**Results for indium-doped crystals: distance to the site's neighbours and change in volume per atom**

This table collects calculated distance to the site's neighbours and change in volume per atom for 14 indium-doped crystals, obtained with HSE06 in the unnamed code.

| crystal | crystal structure | defect | mean distance to neighbours (Å) | change in volume (%) |
|---|---|---|---|---|
| MgGa3Ni4 | R-3m | In-doped, cell of 32 atoms | 2.594 | 1.657 |
| GaTe | rock salt | In-doped, cell of 54 atoms | 2.988 | 0.738 |
| Ba3Al3Ga2 | P6_3/mmc | In-doped, cell of 32 atoms | 2.859 | 1.217 |
| MgPb5Se4S2 | C2/m | In-doped, cell of 48 atoms | 3.014 | −0.506 |
| BN | wurtzite | In-doped, cell of 72 atoms | 1.914 | 3.802 |
| ZnHgSn2Sb4 | I-4 | In-doped, cell of 32 atoms | 2.820 | −0.538 |
| GeSn4Te5 | I4 | In-doped, cell of 40 atoms | 3.179 | −0.441 |
| TiS2 | I4_1/amd | In-doped, cell of 24 atoms | 2.603 | 2.495 |
| Mo3Ge | Pm-3n | In-doped, cell of 32 atoms | 2.809 | 1.190 |
| Ir5Sn7 | I4mm | In-doped, cell of 36 atoms | 2.778 | 0.050 |
| MgSe | rock salt | In-doped, cell of 54 atoms | 2.815 | 1.042 |
| BaMgAgGe2 | I-4m2 | In-doped, cell of 45 atoms | 2.840 | 1.133 |
| MoP | WC type | In-doped, cell of 36 atoms | 2.587 | 2.126 |
| Sc2Ge2O7 | C2/m | In-doped, cell of 33 atoms | 2.008 | 3.722 |

Where the change in volume per atom is larger, the distance to the site's neighbours is usually smaller. The tendency does not hold for In-doped Ba3Al3Ga2 and In-doped Ir5Sn7. With 1.217 % against 0.050 %, In-doped Ba3Al3Ga2 leads in change in volume per atom, while its distance to the site's neighbours of 2.859 Å is larger than the 2.778 Å of In-doped Ir5Sn7. A mean change in volume per atom of −0.310 % holds for the 3 crystals that contain tin, and a mean of 1.692 % for all others.